Computed band gap and formation energy for crystals that contain sodium

We calculate band gap and formation energy for 11 crystals that contain sodium with r2SCAN, running GPAW, and list the results below. We take the mean atomic mass from the formula, not from the calculations. Whether each of these crystals can actually be made does not follow from the calculations, and some are known only on paper.

```
crystal     structure  band gap (eV)  mean atomic mass (u)  formation energy (eV/atom)
NaLaHfTiO6      F-43m            2.9                  48.4                     −3.3352
NaCaHfNbO6      F-43m            3.0                  43.0                     −3.1204
NaLaHfPbO6      F-43m            3.3                  64.4                     −2.5094
NaSn2BiO6      P4/mmm            2.6                  56.5                     −1.5989
Na4SeS         P4/mmm            2.8                  33.8                     −1.2681
Na2HgI4         P-42m            2.4                 107.7                     −1.1035
Na2CuPbBr6      Fm-3m            0.0                  79.6                     −1.0943
NaCuO          I4/mmm            1.7                  34.2                     −1.0769
NaIn2AgSe4        I-4            1.1                  84.5                     −0.7569
NaLiHg          P-6m2            0.0                  76.8                     −0.1769
NaGaSi         P4/nmm            0.0                  40.3                     −0.0672
```

We see a general tendency for a larger band gap to go with a lower formation energy. Compare NaLaHfPbO6 with NaLaHfTiO6: the band gap of NaLaHfPbO6 is larger (3.3 eV against 2.9 eV), and still its formation energy is higher, at −2.5094 eV/atom against −3.3352 eV/atom. For the 3 entries that contain hafnium, the mean band gap comes to 3.1 eV. The other entries give 1.3 eV.